Calculated band gaps for crystals that contain lanthanum

Below you'll find 9 crystals that contain lanthanum with their band gaps. These are calculated values. The method was PBEsol, run in FLEUR. Before these calculations, the structures were relaxed with HSE06. Mean atomic mass needs no calculation here. The formula alone gives it.

```json
[
  {"crystal": "LaAuO2", "structure": "Pnnm", "mean atomic mass (u)": 92.0, "band gap (eV)": 2.19},
  {"crystal": "Ba2LaTaO6", "structure": "C2/m", "mean atomic mass (u)": 69.1, "band gap (eV)": 3.59},
  {"crystal": "La2O3", "structure": "P-3m1", "mean atomic mass (u)": 65.2, "band gap (eV)": 3.76},
  {"crystal": "LaCuO2", "structure": "R-3m", "mean atomic mass (u)": 58.6, "band gap (eV)": 2.46},
  {"crystal": "La2CdSiO6", "structure": "R-3", "mean atomic mass (u)": 51.4, "band gap (eV)": 3.71},
  {"crystal": "LaGaO3", "structure": "R-3c", "mean atomic mass (u)": 51.3, "band gap (eV)": 3.67},
  {"crystal": "LaYGa2O6", "structure": "R32", "mean atomic mass (u)": 46.3, "band gap (eV)": 3.85},
  {"crystal": "La2ScAlO6", "structure": "C2/m", "mean atomic mass (u)": 44.6, "band gap (eV)": 3.96},
  {"crystal": "LaAlO3", "structure": "R-3c", "mean atomic mass (u)": 42.8, "band gap (eV)": 3.91}
]
```

La2ScAlO6 has the largest band gap in the table, at 3.96 eV. LaAuO2 has the smallest, at 2.19 eV. Crystals with a higher mean atomic mass mostly have a smaller band gap. It is a tendency, not a strict rule. Against this, La2O3 has a higher mean atomic mass than LaGaO3 (65.2 u against 51.3 u). Its band gap, 3.76 eV, is larger than that of LaGaO3, 3.67 eV.